The table contains 8 crystals of three elements. For each crystal it shows the volume per atom and transverse speed of sound, calculated with r2SCAN+rVV10 in VASP.

| crystal | structure | volume per atom (Å³) | transverse speed of sound (km/s) |
|---|---|---|---|
| GaIn3As4 | Pmm2 | 26.69 | 2.405 |
| KTaSe3 | cubic perovskite | 26.02 | 2.518 |
| Nb6AuPt | Pm-3 | 17.64 | 2.759 |
| PbAs2O6 | P-31m | 12.60 | 3.099 |
| BAsO4 | I-4 | 11.24 | 3.504 |
| ZrSnO4 | P2_1/c | 11.38 | 4.015 |
| ZrSn3O8 | R-3 | 11.22 | 4.036 |
| ZrGeN2 | R-3m | 12.89 | 4.060 |

Among these crystals, the volume per atom ranges from 11.22 Å³ for ZrSn3O8 to 26.69 Å³ for GaIn3As4. In general, the transverse speed of sound is lower where the volume per atom is larger, although there are exceptions. ZrGeN2 and BAsO4 do not follow this tendency. ZrGeN2 has the larger volume per atom (12.89 Å³ against 11.24 Å³), but its transverse speed of sound is higher (4.060 km/s against 3.504 km/s). The 4 crystals that contain oxygen have a mean volume per atom of 11.61 Å³. The mean for the other crystals is 20.81 Å³.